## Formation energy and volume per atom computed for crystals of space group Pm-3m

Listed below are formation energy and volume per atom for 9 crystals of space group Pm-3m. None of the values is measured, since all come from PBEsol calculations in VASP 6.6.1.

<table>
<tr><th>crystal</th><th>formation energy (eV/atom)</th><th>volume per atom (Å³)</th></tr>
<tr><td>Ga3InSb4</td><td>0.04</td><td>24.319</td></tr>
<tr><td>K4H3Br</td><td>−0.56</td><td>27.840</td></tr>
<tr><td>Na3LiH4</td><td>−0.23</td><td>12.462</td></tr>
<tr><td>CsRb3I4</td><td>−1.65</td><td>50.711</td></tr>
<tr><td>Nb15Sn</td><td>−0.04</td><td>17.683</td></tr>
<tr><td>Sr3PbO4</td><td>−2.41</td><td>16.991</td></tr>
<tr><td>K4ClF3</td><td>−2.44</td><td>22.573</td></tr>
<tr><td>LuTi3H8</td><td>−0.59</td><td>7.700</td></tr>
<tr><td>Fe4N</td><td>−0.10</td><td>10.128</td></tr>
</table>

No systematic trend links the volume per atom to the formation energy in this set. Of the crystals listed, CsRb3I4 has the largest volume per atom, at 50.711 Å³. The smallest volume per atom belongs to LuTi3H8, at 7.700 Å³.